# Calculated volume per atom and density of crystals that contain oxygen

The table lists the volume per atom and density of 13 crystals that contain oxygen, calculated with PET-OMAD-S in UPET 0.3.1. Only the mean atomic mass is not a calculated value. It is derived from the formula.

| crystal | structure | volume per atom (Å³) | mean atomic mass (u) | density (g/cm³) |
|---|---|---|---|---|
| Ba2RuO4 | I4/mmm | 14.8 | 62.82 | 7.05 |
| Sr2ZnWO6 | P2_1/c | 12.4 | 52.05 | 6.97 |
| HfNbO4 | I-4m2 | 13.4 | 55.90 | 6.93 |
| La2WO6 | Ccce | 15.6 | 61.96 | 6.61 |
| Ba2NbAlO6 | Fm-3m | 12.6 | 49.05 | 6.49 |
| TaNbO5 | Pmn2_1 | 13.8 | 50.55 | 6.06 |
| CaTi2PbO6 | P4mm | 12.1 | 43.90 | 6.04 |
| SrSiO3 | cubic perovskite | 9.7 | 32.74 | 5.58 |
| Sr4ScNbO8 | C2/m | 14.5 | 44.02 | 5.06 |
| TiSnO4 | I-4m2 | 12.7 | 38.43 | 5.04 |
| ZrMoO5 | Pmn2_1 | 14.3 | 38.17 | 4.43 |
| AlBiO4 | I-4 | 19.4 | 49.99 | 4.28 |
| MgSiO3 | Cmcm | 8.2 | 20.08 | 4.07 |

Across the table the density ranges from 4.07 g/cm³ for MgSiO3 to 7.05 g/cm³ for Ba2RuO4. The density and the mean atomic mass tend to rise together: where the density is higher, the mean atomic mass is usually higher. SrSiO3 goes against this tendency. Its density is higher than that of AlBiO4 (5.58 g/cm³ against 4.28 g/cm³), yet its mean atomic mass is lower (32.74 u against 49.99 u). AlBiO4 has the heavier atoms but still the lower density. The reason is its volume per atom of 19.4 Å³, against 9.7 Å³ for SrSiO3. Density is mass over volume, and here the volume difference dominates.